## Net spin moments per atom across crystals of three elements

The following table covers 6 crystals of three elements and gives their net spin moments per atom as calculated with LDA in Elk. We relax all structures with PBE before these calculations. The formula alone sets the mean atomic mass, so this column is not a calculated result.

| crystal | structure | net moment per atom (μB) | mean atomic mass (u) |
|---|---|---|---|
| BaCr2As2 | I4/mmm | 0.0 | 78.2 |
| CaMn2Sb2 | P-3m1 | 0.0 | 78.7 |
| CaCoO2 | P4/mmm | 0.5 | 32.8 |
| CrRuN2 | P3m1 | 0.5 | 45.3 |
| EuPd2As2 | P4/mmm | 1.4 | 102.9 |
| MnCrSe2 | P-3m1 | 1.8 | 66.2 |

The mean atomic mass gives no useful indication of the net spin moment per atom here.